We calculated the formation energy and band gap of 12 crystals that contain magnesium with PBEsol. The calculations were run in VASP. The results are in the table.

```
crystal,structure,formation energy (eV/atom),band gap (eV)
MgZnIn3Cd3,P1,0.017,0.00
Mg3Cu3As4,P-43m,-0.146,0.00
Rb2Mg5Sn3,I4/mmm,-0.242,0.00
Mg4AuAs3,P-6m2,-0.266,0.00
Mg4Cr4P4Br3Cl,Imm2,-0.303,0.00
MgCo2Si,Heusler,-0.363,0.00
Mg2AgAu,P4/mmm,-0.436,0.00
Mg2AgH3O,P4/mmm,-0.559,0.00
MgSnTeS,P4/mmm,-0.612,0.00
MgZnS2,I-42d,-1.104,2.69
Mg2PbS3,P-3m1,-1.129,1.18
Mg3ScAl3In2O12,Cm,-2.722,3.00
```

The band gap and the formation energy tend to move in opposite directions. A crystal with a larger band gap usually has a lower formation energy. The trend does not hold for MgZnS2 and Mg2PbS3. MgZnS2 has a band gap of 2.69 eV and Mg2PbS3 one of 1.18 eV. Still, the formation energy of MgZnS2 is higher: -1.104 eV/atom against -1.129 eV/atom. The highest formation energy belongs to MgZnIn3Cd3, with 0.017 eV/atom. The lowest formation energy belongs to Mg3ScAl3In2O12, with -2.722 eV/atom.

The band gaps here come from PBEsol. These are usually smaller than measured band gaps.